Table of lattice parameter a, band gap, minimum optical phonon frequency and maximum zone-centre phonon frequency without LO shift for crystals with the half-Heusler structure that contain oxygen

This table reports calculated lattice parameter a, band gap, minimum optical phonon frequency and maximum zone-centre phonon frequency without LO shift for 9 crystals with the half-Heusler structure that contain oxygen. The calculations were made with PBEsol in VASP 6.6.1.

| crystal | a (Å) | band gap (eV) | min. optical phonon at Γ (cm⁻¹) | max. phonon at Γ, no LO shift (cm⁻¹) |
|---|---|---|---|---|
| NaAgO | 5.59 | 0.00 | 116 | 244.42 |
| TiSeO | 5.66 | 0.00 | −148 | 268.70 |
| LaOF | 5.69 | 4.94 | 236 | 358.52 |
| HfSeO | 5.88 | 0.90 | −109 | 253.83 |
| ZrSeO | 5.93 | 0.87 | −116 | 263.40 |
| CeSO | 6.02 | 1.18 | 137 | 325.01 |
| CeSeO | 6.23 | 1.01 | 59 | 228.75 |
| CeTeO | 6.63 | 0.76 | −130 | 186.58 |
| CsRbO | 6.89 | 1.60 | 100 | 154.96 |

A larger band gap usually goes together with a higher minimum optical phonon frequency in this table. The tendency does not hold for HfSeO and NaAgO. The band gap is 0.90 eV for HfSeO and 0.00 eV for NaAgO, so it is larger for HfSeO, whereas the minimum optical phonon frequency of HfSeO (−109 cm⁻¹) is lower than that of NaAgO (116 cm⁻¹). The series CeSO 1.18 eV, CeSeO 1.01 eV, CeTeO 0.76 eV differs in one element only, taken from successive rows of one group. Along it, the band gap falls each time.

With PBEsol, calculated band gaps tend to be smaller than the measured values. Where the table gives a phonon frequency with a minus sign, the frequency is in fact imaginary. Such a mode means that the crystal is not stable in the form I computed.